**Density, mean nearest-neighbour distance and formation energy of crystals that contain tin, calculated values**

Using SIESTA 5.4.2 at the AM05 level, I obtained the density, mean nearest-neighbour distance and formation energy of 18 crystals that contain tin, as listed below. I did not calculate the mean atomic mass. It is fixed by the chemical formula alone.

| crystal | density (g/cm³) | mean atomic mass (u) | mean nearest-neighbour distance (Å) | formation energy (eV/atom) |
|---|---|---|---|---|
| MgSnS3 (Cm) | 3.56 | 47.8 | 2.527 | -0.6441 |
| LiAlSn (half-Heusler) | 3.84 | 50.9 | 2.777 | -0.1394 |
| Si6Ge3SnC4 (R3m) | 4.50 | 39.5 | 2.090 | 0.1712 |
| Ca2TiSnO6 (Fm-3m) | 4.60 | 34.3 | 2.109 | -2.6135 |
| Si4Ge7Sn3 (R3m) | 4.67 | 69.8 | 2.476 | 0.0799 |
| MgSnN2 (R3m) | 4.91 | 42.8 | 2.065 | -0.3261 |
| Ge3Sn (P-4m2) | 5.30 | 84.1 | 2.551 | 0.0403 |
| SnP (rock salt) | 5.81 | 74.8 | 2.776 | -0.0449 |
| HfGeSn2O8 (Cm) | 6.36 | 51.4 | 2.000 | -1.9328 |
| GeSn2Te3 (P-3m1) | 6.40 | 115.5 | 3.082 | -0.2274 |
| Ba2ZrSnO6 (P4/mmm) | 6.64 | 58.1 | 2.257 | -2.8508 |
| YZnSn (Ima2) | 6.83 | 91.0 | 2.760 | -0.4888 |
| InSn3 (I-42d) | 7.22 | 117.7 | 3.026 | 0.0069 |
| AgSn3 (P-3m1) | 7.97 | 116.0 | 3.066 | 0.0736 |
| Cu6SiSn (Pmm2) | 8.60 | 66.0 | 2.525 | -0.0450 |
| Ba2Hf4SnPbO12 (Pmm2) | 8.79 | 75.3 | 2.152 | -3.1017 |
| InAg9Sn2 (P-6m2) | 9.84 | 110.3 | 2.883 | 0.0700 |
| Au3Sn (P-6m2) | 15.48 | 177.4 | 2.921 | 0.0771 |

Crystals with a higher mean atomic mass mostly have a larger mean nearest-neighbour distance as well. The tendency does not hold for Ba2Hf4SnPbO12 and LiAlSn: although the mean atomic mass of Ba2Hf4SnPbO12 (75.3 u) is higher than that of LiAlSn (50.9 u), the mean nearest-neighbour distance of Ba2Hf4SnPbO12 (2.152 Å) is smaller than that of LiAlSn (2.777 Å). Among these crystals, the mean nearest-neighbour distance of GeSn2Te3 is largest, at 3.082 Å, while that of HfGeSn2O8 is smallest, at 2.000 Å.